Here we collect 11 point defects in crystals that contain sulfur. For each one the table gives the distance to the site's neighbours and change in volume per atom, calculated with r2SCAN+rVV10 using the unnamed plane-wave code.

<table>
<tr><th>crystal</th><th>crystal structure</th><th>defect</th><th>mean distance to neighbours (Å)</th><th>change in volume (%)</th></tr>
<tr><td>HfS2</td><td>CdI2 type</td><td>Sr-doped, cell of 27 atoms</td><td>2.828</td><td>1.675</td></tr>
<tr><td>TaWMo2S8</td><td>Pmm2</td><td>I-doped, cell of 24 atoms</td><td>2.755</td><td>1.310</td></tr>
<tr><td>HgS</td><td>zinc blende</td><td>3.7% Pb</td><td>2.764</td><td>1.188</td></tr>
<tr><td>GeSb4Te6S</td><td>P-3m1</td><td>Pb-doped, cell of 36 atoms</td><td>3.183</td><td>-0.094</td></tr>
<tr><td>ZrS2</td><td>CdI2 type</td><td>Na-doped, cell of 27 atoms</td><td>2.734</td><td>-0.443</td></tr>
<tr><td>InS</td><td>Pnnm</td><td>25% Pb</td><td>2.845</td><td>-0.946</td></tr>
<tr><td>WMo3Te5S3</td><td>Cm</td><td>P-doped, cell of 24 atoms</td><td>2.384</td><td>-0.975</td></tr>
<tr><td>SnS2</td><td>CdI2 type</td><td>5.56% Si</td><td>2.371</td><td>-1.069</td></tr>
<tr><td>WMoTe2S2</td><td>P-6m2</td><td>P-doped, −1.6% biaxial strain in the (0001) plane, cell of 24 atoms</td><td>2.451</td><td>-1.133</td></tr>
<tr><td>ZnS</td><td>zinc blende</td><td>12.5% Cu</td><td>2.276</td><td>-1.560</td></tr>
<tr><td>CdAg2SnSeS3</td><td>Cm</td><td>Co-doped, cell of 32 atoms</td><td>2.319</td><td>-1.683</td></tr>
</table>

If you compare pairs of crystals, the one with the larger change in volume per atom mostly also has the larger distance to the site's neighbours. Compare I-doped TaWMo2S8 with InS with 25% Pb: I-doped TaWMo2S8 has a larger change in volume per atom (1.310 % versus -0.946 %), and still its distance to the site's neighbours of 2.755 Å is smaller than the 2.845 Å of InS with 25% Pb. A further counterexample: Sr-doped HfS2 has a larger change in volume per atom than Pb-doped GeSb4Te6S (1.675 % and -0.094 %), yet the distance to the site's neighbours of Sr-doped HfS2 is smaller, at 2.828 Å against 3.183 Å for Pb-doped GeSb4Te6S. The change in volume per atom ranges from -1.683 % for Co-doped CdAg2SnSeS3 up to 1.675 % for Sr-doped HfS2.